### The mean nearest-neighbour distance, longitudinal speed of sound and estimated Vickers hardness of crystals of space group P3m1

The table lists 9 crystals of space group P3m1 with their mean nearest-neighbour distance, longitudinal speed of sound and estimated Vickers hardness. All values were calculated with PBE+D3(BJ) in CP2K.

```
crystal     mean nearest-neighbour distance (Å)  longitudinal speed of sound (km/s)  estimated Vickers hardness (GPa)
InAlSb2                                   2.715                                 4.0                               3.6
AlInSbAs                                  2.565                                 4.3                               4.0
AlInSbP                                   2.493                                 4.7                               4.3
In3AsP2                                   2.573                                 4.5                               4.4
AlIn2As3                                  2.548                                 4.4                               4.5
Al2GaSb2As                                2.563                                 4.6                               4.5
Al2SbAs                                   2.519                                 5.1                               5.1
Al3As2P                                   2.407                                 6.4                               6.6
Al3AsP2                                   2.375                                 7.1                               7.0
```

The longitudinal speed of sound ranges from 4.0 km/s for InAlSb2 to 7.1 km/s for Al3AsP2. Crystals with a larger mean nearest-neighbour distance mostly have a lower longitudinal speed of sound. An exception to the trend: In3AsP2 has a larger mean nearest-neighbour distance than AlInSbAs (2.573 Å against 2.565 Å), but a higher longitudinal speed of sound (4.5 km/s against 4.3 km/s).